Below you'll find minimum direct gaps for 16 crystals that contain cobalt. These are calculated values. I used VASP with r2SCAN. The structures were relaxed with PBEsol before these calculations. The mean atomic mass isn't a calculated result. It follows from the formula.

```
crystal              minimum direct gap (eV)  mean atomic mass (u)
Nb4Co4SiGe3 (P-43m)                     1.59                  71.1
CoAgAsCl (R3m)                          0.95                  69.3
CoBiO3 (R3c)                            0.89                  63.2
V4Co4SiGe3 (P-43m)                      1.20                  57.1
ZrCo2PbO6 (P4/mmm)                      0.41                  51.2
CoAgO2 (R-3m)                           1.31                  49.7
LiCo2AuO4 (C2/m)                        1.42                  48.2
CoSnO3 (R-3)                            0.90                  45.1
LiCoSeO (R3m)                           1.34                  40.2
NaCo2AgO4 (C2/m)                        1.35                  39.1
InCo3O6 (R3)                            1.24                  38.8
CaCo2SnO6 (R32)                         0.87                  37.3
LiCo2AgO4 (C2/m)                        1.35                  37.1
CaZrCo2O6 (R32)                         1.00                  34.5
TiCoCuO4 (Imma)                         0.67                  33.5
NaCoO2 (R-3m)                           1.82                  28.5
```

ZrCo2PbO6 has the smallest minimum direct gap here, 0.41 eV. At the other end is NaCoO2, with 1.82 eV. I see no clear link between mean atomic mass and minimum direct gap in this table.